We ran PET-MAD-S 1.6 calculations in UPET 0.3.1 on 6 crystals that contain caesium and collected their formation energy, maximum zone-centre phonon frequency without LO shift and minimum optical phonon frequency in the table below.

```
crystal,structure,formation energy (eV/atom),"max. phonon at Γ, no LO shift (cm⁻¹)",min. optical phonon at Γ (cm⁻¹)
Cs3BrCl2,P-6m2,-2.19,149.1,36
CsRbPb2Br6,P4/mmm,-1.56,163.7,-27
Cs2Pb2I3Br3,Pmm2,-1.45,147.6,-26
Cs5RbI6,P2/m,-1.90,76.5,29
Cs2NaF3,P-3m1,-2.80,288.2,47
CsKH2F4,I422,-2.40,1497.3,-27
```

- Where the maximum zone-centre phonon frequency without LO shift is higher, the formation energy is usually lower.
- Take CsRbPb2Br6 (maximum zone-centre phonon frequency without LO shift 163.7 cm⁻¹, formation energy -1.56 eV/atom) and Cs3BrCl2 (maximum zone-centre phonon frequency without LO shift 149.1 cm⁻¹, formation energy -2.19 eV/atom). The first has the higher maximum zone-centre phonon frequency without LO shift, but its formation energy is higher, which goes against the trend.
- Of all the entries, Cs2Pb2I3Br3 has the highest formation energy, at -1.45 eV/atom, and Cs2NaF3 has the lowest, at -2.80 eV/atom.

The table lists imaginary phonon frequencies as negative values. Where one occurs, the structure cannot be taken as stable in the form given. Calculations of this kind do not tell us whether all of these crystals can be made, and some of them exist only on paper.